**The mean nearest-neighbour distance, formation energy and maximum zone-centre phonon frequency without LO shift of crystals that contain tungsten**

For 12 crystals that contain tungsten I calculated the mean nearest-neighbour distance, formation energy and maximum zone-centre phonon frequency without LO shift with r2SCAN, running the calculations in the unnamed plane-wave code. The results are in the table that follows. I did not calculate the mean atomic mass. It comes directly from the chemical formula.

| crystal | mean nearest-neighbour distance (Å) | formation energy (eV/atom) | max. phonon at Γ, no LO shift (cm⁻¹) | mean atomic mass (u) |
|---|---|---|---|---|
| CaWO4 (I4_1/a) | 1.8970 | -2.8763 | 925 | 47.99 |
| WMoO4 (Cmmm) | 1.9635 | -2.0396 | 723 | 57.30 |
| Ba2ZnWO6 (Fm-3m) | 2.1381 | -2.7049 | 813 | 61.99 |
| TiWN (I4_1md) | 2.0916 | -0.8389 | 633 | 81.90 |
| ZrW3C4 (R-3m) | 2.1961 | -0.1249 | 674 | 86.35 |
| WMoC (P3m1) | 2.1157 | -0.0455 | 613 | 97.27 |
| NbAlW (P-6m2) | 2.6831 | 0.1400 | 263 | 101.24 |
| W3P2C (R32) | 2.3492 | -0.1605 | 498 | 104.25 |
| WMo3 (P2/m) | 2.7290 | -0.0001 | 265 | 117.92 |
| TiTaW2 (Cmm2) | 2.7302 | 0.0127 | 220 | 149.12 |
| W2Mo (I4/mmm) | 2.7383 | -0.0007 | 257 | 154.54 |
| TaW7 (Pm-3) | 2.6115 | 0.1157 | 239 | 183.48 |

Crystals with a higher mean atomic mass mostly have a lower maximum zone-centre phonon frequency without LO shift. The tendency does not hold for Ba2ZnWO6 and WMoO4. The mean atomic mass of Ba2ZnWO6 is 61.99 u and that of WMoO4 is 57.30 u, but the maximum zone-centre phonon frequency without LO shift of Ba2ZnWO6, 813 cm⁻¹, is higher than the 723 cm⁻¹ of WMoO4. I find the highest maximum zone-centre phonon frequency without LO shift for CaWO4, 925 cm⁻¹, and the lowest for TiTaW2, 220 cm⁻¹. Of the crystals in the table, 3 contain oxygen. Their mean maximum zone-centre phonon frequency without LO shift is 820 cm⁻¹, while the others average 407 cm⁻¹.